Table of lattice parameter c and mean nearest-neighbour distance for crystals with the rutile structure

The table holds calculated lattice parameter c and mean nearest-neighbour distance. It covers 8 crystals with the rutile structure. The method is PET-OMat-S+D3(BJ), and the program is UPET 0.3.1. The mean atomic mass is not a result of the calculations. It follows from the formula.

| crystal | mean atomic mass (u) | c (Å) | mean nearest-neighbour distance (Å) |
|---|---|---|---|
| SiO2 | 20.0 | 2.68 | 1.77 |
| GeO2 | 34.9 | 2.90 | 1.89 |
| TiO2 | 26.6 | 2.96 | 1.96 |
| SnO2 | 50.2 | 3.23 | 2.08 |
| Na2S | 26.0 | 4.35 | 2.67 |
| SI2 | 95.3 | 3.70 | 2.69 |
| TeI2 | 127.1 | 4.05 | 2.99 |
| Cs2S | 99.3 | 5.51 | 3.38 |

Crystals with a larger mean nearest-neighbour distance mostly have a larger lattice parameter c as well. SI2 and Na2S are one exception to this. The mean nearest-neighbour distance of SI2 is larger (2.69 Å against 2.67 Å). Its lattice parameter c is smaller (3.70 Å against 4.35 Å). The series SiO2 2.68 Å, GeO2 2.90 Å, SnO2 3.23 Å replaces one element by the next one down its group. Each step raises the lattice parameter c. The 4 crystals that contain oxygen have a mean lattice parameter c of 2.94 Å. The others have a mean of 4.40 Å.